**Table of crystals that contain oxygen: minimum direct gaps**

With PBE in FLEUR, the minimum direct gaps were calculated for 13 crystals that contain oxygen. The results are listed in the table. Before these calculations, the structures had been relaxed with r2SCAN. The mean atomic mass is not a result of the calculations. It follows from the formula.

| crystal | mean atomic mass (u) | minimum direct gap (eV) |
|---|---|---|
| CaO (rock salt) | 28 | 4.027 |
| ZrTi3O8 (Pmmm) | 30 | 1.877 |
| Zn2Al3InO8 (R-3m) | 32 | 3.024 |
| MgZn2O3 (I4/mmm) | 34 | 2.756 |
| Sr2CaMoO6 (Fm-3m) | 41 | 2.179 |
| ZrO2 (P4_2/nmc) | 41 | 4.144 |
| CaTi2PbO6 (P4/mmm) | 44 | 2.092 |
| La2ScAlO6 (P4/mmm) | 45 | 2.954 |
| LaCuO2 (R-3m) | 59 | 2.493 |
| PbTiO3 (P4mm) | 61 | 2.564 |
| LuYO3 (P6_3/mmc) | 62 | 3.093 |
| PbZrO3 (P4mm) | 69 | 2.682 |
| LaLuO3 (P2_1/m) | 72 | 4.053 |

In this table, no clear relation is seen between mean atomic mass and minimum direct gap. The minimum direct gap ranges from 1.877 eV for ZrTi3O8 to 4.144 eV for ZrO2. The crystals that contain titanium number 3. A mean minimum direct gap of 2.178 eV is found for them, against 3.140 eV for the rest.